# Results for sheets that contain phosphorus: layer spacing and interlayer binding energy

The table lists the layer spacing and interlayer binding energy of 6 sheets that contain phosphorus, calculated with rev-vdW-DF2 in VASP 6.6.1.

\begin{tabular}{lrrr}
\hline
crystal & form & layer spacing (Å) & binding energy of the two layers (J/m²) \\
\hline
CrPI & parallel, P over a hollow & 6.13 & 0.448 \\
Ti2PTe2 & parallel, Te over P & 9.59 & 0.381 \\
CrPCl & parallel, P over Cl & 5.90 & 0.254 \\
SrPbPI & parallel, Pb over Sr & 8.53 & 0.254 \\
BP & parallel, B over B & 4.08 & 0.216 \\
LuTlPI & turned 180°, Tl over I & 9.28 & 0.147 \\
\hline
\end{tabular}

The highest interlayer binding energy belongs to CrPI (0.448 J/m²), the lowest to LuTlPI (0.147 J/m²). Across these crystals, knowing the interlayer binding energy tells little about the layer spacing.